### Results for point defects in crystals that contain nitrogen: distance to the site's neighbours and substitution energy

We calculated the distance to the site's neighbours and substitution energy of 10 point defects in crystals that contain nitrogen with SevenNet-0+D3(BJ) in SevenNet 0.13.0 and give the results in the table.

```json
[
  {"crystal": "Sc2InN3", "crystal structure": "P-3m1", "defect": "Al-doped, cell of 36 atoms", "mean distance to neighbours (Å)": 2.149, "substitution energy (eV)": -2.4},
  {"crystal": "AlGa3P2N2", "crystal structure": "P3m1", "defect": "O-doped, cell of 32 atoms", "mean distance to neighbours (Å)": 2.146, "substitution energy (eV)": -2.3},
  {"crystal": "GaAlN2", "crystal structure": "P3m1", "defect": "O-doped, cell of 48 atoms", "mean distance to neighbours (Å)": 1.997, "substitution energy (eV)": -1.9},
  {"crystal": "BN", "crystal structure": "–", "defect": "O-doped, sheet, cell of 32 atoms", "mean distance to neighbours (Å)": 1.494, "substitution energy (eV)": -1.8},
  {"crystal": "ZnGeN2", "crystal structure": "R3m", "defect": "O-doped, cell of 28 atoms", "mean distance to neighbours (Å)": 2.112, "substitution energy (eV)": -1.3},
  {"crystal": "Ta2PdBr3N3", "crystal structure": "Cm", "defect": "Te-doped, cell of 27 atoms", "mean distance to neighbours (Å)": 2.810, "substitution energy (eV)": 1.2},
  {"crystal": "ScIn3N4", "crystal structure": "Pm-3m", "defect": "Zr-doped, cell of 32 atoms", "mean distance to neighbours (Å)": 2.288, "substitution energy (eV)": 1.4},
  {"crystal": "Al2Ga3InN6", "crystal structure": "P-4m2", "defect": "Hg-doped, cell of 48 atoms", "mean distance to neighbours (Å)": 2.213, "substitution energy (eV)": 2.6},
  {"crystal": "GaN", "crystal structure": "wurtzite", "defect": "C-doped, cell of 36 atoms", "mean distance to neighbours (Å)": 1.951, "substitution energy (eV)": 3.0},
  {"crystal": "GaAl3N4", "crystal structure": "Pm", "defect": "C-doped, cell of 32 atoms", "mean distance to neighbours (Å)": 1.934, "substitution energy (eV)": 3.9}
]
```

The distance to the site's neighbours is largest for Te-doped Ta2PdBr3N3 (2.810 Å) and smallest for O-doped BN (1.494 Å). Sorted by substitution energy, the crystals show no clear pattern in their distances to the site's neighbours.

The energies listed are for neutral defects, where atoms are exchanged with the pure elements.